**Crystals that contain titanium compared by mean nearest-neighbour distance and minimum direct gap**

For 11 crystals that contain titanium, we calculated the mean nearest-neighbour distance and minimum direct gap with revTPSS, using VASP, and collect the results here.

```
crystal    structure  mean nearest-neighbour distance (Å)  minimum direct gap (eV)
Sr2TiSnO6     P4/mmm                                 2.14                     2.41
TiGeSeO2        Pmm2                                 2.11                     0.64
KLaTi2O6      P4/mmm                                 2.11                     2.13
BaTi2PbO6       I4mm                                 2.09                     2.05
ZrTiPb2O6       P4mm                                 2.09                     2.04
Mg2TiSnO6     P4/mmm                                 2.08                     2.13
BaCaTi2O6       Amm2                                 2.06                     2.34
ZrTiO4        I4_1md                                 1.98                     2.56
TiO2        P4_2/mnm                                 1.96                     1.93
ZrHfTi2O8        I-4                                 1.92                     3.30
TiSi3O8         C2/m                                 1.80                     1.79
```

Comparing mean nearest-neighbour distance with minimum direct gap across the table reveals no clear pattern. In this set, the mean nearest-neighbour distance is largest for Sr2TiSnO6 (2.14 Å) and smallest for TiSi3O8 (1.80 Å).